# Results for films with (110) faces: ionisation energy, electron affinity and minimum direct gap

With GPAW, the ionisation energy, electron affinity and minimum direct gap were computed at the PBE0@PBE level for 11 films with (110) faces, which are collected in the following table. Relaxed structures from PBEsol served as input for the calculations reported here.

```
crystal       crystal structure    film  ionisation energy (eV)  electron affinity (eV)  minimum direct gap (eV)
CdTe(110)           zinc blende  20.6 Å                    6.03                    3.57                     2.46
BAs(110)            zinc blende  13.5 Å                    5.79                    4.07                     3.00
ZnCdTe2(110)              I-42d   8.9 Å                    6.08                    3.00                     3.08
BaS(110)              rock salt  11.4 Å                    4.77                    1.46                     3.32
GaN(110)            zinc blende   8.0 Å                    7.01                    3.55                     3.52
MgCdTe2(110)              I-42d   4.6 Å                    6.50                    2.67                     3.83
ZnS(110)            zinc blende  11.4 Å                    7.26                    2.94                     4.32
Rb4HCl3(110)             P4/mmm  12.9 Å                    5.04                    0.50                     4.68
CsI(110)              CsCl type  15.9 Å                    6.03                    0.86                     5.17
SiGeO4(110)              C222_1  15.0 Å                   10.05                    3.11                     6.99
BaZnF4(110)              Cmc2_1  12.1 Å                    8.54                    0.78                     7.77
```

The largest minimum direct gap in the table is found for BaZnF4(110) (7.77 eV), the smallest for CdTe(110) (2.46 eV). A tendency is seen for the electron affinity to be smaller where the minimum direct gap is larger. Against this tendency, the electron affinity of SiGeO4(110) (3.11 eV) is larger than that of BaS(110) (1.46 eV), even though the minimum direct gap of SiGeO4(110) (6.99 eV) is larger than that of BaS(110) (3.32 eV). When the table is divided into the 3 crystals that contain cadmium and the rest, mean values of the minimum direct gap of 3.12 eV and 4.85 eV are found.